Using LDA (VWN) within FLEUR MaX-R8.1, we calculated the density of states near the Fermi level, maximum atomic spin moment and degree of spin polarisation near the Fermi level of 11 crystals of three elements. The results are collected in the table. Prior to these calculations, all structures had been relaxed using PBEsol. The mean atomic mass listed in the table is derived from the composition rather than from the calculations.

```
crystal	DOS within 0.2 eV of the Fermi level (states/eV per atom)	max. spin moment of an atom (μB)	degree of spin polarisation (%)	mean atomic mass (u)
HfCo2Pt2 (I4/mmm)	0.926	1.535	50.0	137.30
SmRuSi (P4/nmm)	4.420	5.636	91.2	93.17
GdRu2Si2 (I4/mmm)	0.549	6.950	12.4	83.11
Co2NiRu2 (R3m)	1.324	1.666	25.4	75.74
CoNiPd (P-3m1)	1.265	1.781	70.5	74.68
FeCoPd (Imm2)	1.146	2.704	70.5	73.73
FeCoPd (P-3m1)	0.975	2.797	59.5	73.73
BiFeO3 (R3c)	0.671	2.466	61.9	62.56
MnCo2Ni5 (Cmmm)	1.302	2.573	29.6	58.28
MnCoNi6 (R-3m)	1.442	2.900	26.4	58.25
Co3SiGe (Cmcm)	0.817	0.424	13.7	55.50
```

For the crystals listed, the density of states near the Fermi level shows no evident dependence on the maximum atomic spin moment. The 8 crystals that contain cobalt have a mean maximum atomic spin moment of 2.047 μB, compared with 5.017 μB for the remaining entries.